The table lists the electron affinity and minimum direct gap of 9 films that contain silicon. All values were calculated with r2SCAN in GPAW 26.7.0. The crystal structures were relaxed beforehand with PBEsol.

| crystal | crystal structure | film | electron affinity (eV) | minimum direct gap (eV) |
|---|---|---|---|---|
| SiGe2Sn(11-20) | P3m1 | 4.1 Å, H-capped | 2.736 | 3.135 |
| BaAlSiH(11-20) | P3m1 | 10.8 Å | 3.141 | 0.959 |
| Si3Ge(100) | Pmn2_1 | 11.6 Å, H-capped | 3.537 | 1.174 |
| Si5Ge(010) | Imm2 | 17.4 Å, H-capped | 3.655 | 1.031 |
| Si3Sn(010) | Fmm2 | 19.2 Å, H-capped | 3.803 | 0.704 |
| SiGe3Sn2(100) | Imm2 | 8.3 Å, H-capped | 3.842 | 0.700 |
| TiSiO4(001) | P2/c | 8.9 Å | 4.147 | 2.279 |
| SiO2(0001) | P3_221 | 7.3 Å | 4.519 | 4.350 |
| Si2GeC(100) | Pmn2_1 | 10.1 Å | 4.688 | 0.831 |

No systematic trend links the minimum direct gap to the electron affinity in this set. Si2GeC(100) shows the largest electron affinity in the table, with 4.688 eV. SiGe2Sn(11-20) lies at the other end, with 2.736 eV.